# Density of states near the Fermi level and substitution energy of point defects in crystals that contain carbon

The table lists density of states near the Fermi level and substitution energy for 15 point defects in crystals that contain carbon, all calculated at the PBE level with GPAW.

```
crystal    crystal structure                      defect  DOS within 0.4 eV of the Fermi level (states/eV per atom)  substitution energy (eV)
Ti8C5                   R-3m   N-doped, cell of 26 atoms                                                      0.491                      -1.9
Ca2Si3C                  R32  Cl-doped, cell of 24 atoms                                                      0.342                      -1.8
Si6SnC                   R3m  Sb-doped, cell of 32 atoms                                                      0.127                      -1.7
Si3C                     R3m  In-doped, cell of 28 atoms                                                      0.142                      -0.4
Ta4NbC5                 C2/m   B-doped, cell of 30 atoms                                                      0.327                       0.1
ZrC                rock salt  Ta-doped, cell of 32 atoms                                                      0.170                       0.2
Si5Ge2C                  R3m  Ga-doped, cell of 32 atoms                                                      0.126                       0.4
Ti4C3                   R-3m  Si-doped, cell of 28 atoms                                                      0.678                       0.4
Si4GeSnC4               P3m1   P-doped, cell of 30 atoms                                                      0.177                       0.7
VSiC2                   P3m1  Ga-doped, cell of 36 atoms                                                      0.493                       1.2
TaNb2C3                P-3m1   W-doped, cell of 24 atoms                                                      0.349                       1.6
SiGe6C                  P3m1  Mn-doped, cell of 32 atoms                                                      0.161                       1.6
TaSiC2                P6_3mc  In-doped, cell of 32 atoms                                                      0.329                       1.7
V2AlC               P6_3/mmc  Pb-doped, cell of 32 atoms                                                      0.613                       1.7
ZrHf3C4                 R-3m  Mo-doped, cell of 32 atoms                                                      0.204                       2.0
```

At 2.0 eV, the substitution energy of Mo-doped ZrHf3C4 is the highest in the set, while N-doped Ti8C5 sits at the bottom with -1.9 eV. No clear relation between density of states near the Fermi level and substitution energy shows up in this table. The density of states near the Fermi level hardly separates B-doped Ta4NbC5 (0.327 states/eV per atom) from In-doped TaSiC2 (0.329 states/eV per atom), yet the substitution energy does: 0.1 eV against 1.7 eV. The defects are neutral. Their energies are for atoms exchanged with the pure elements.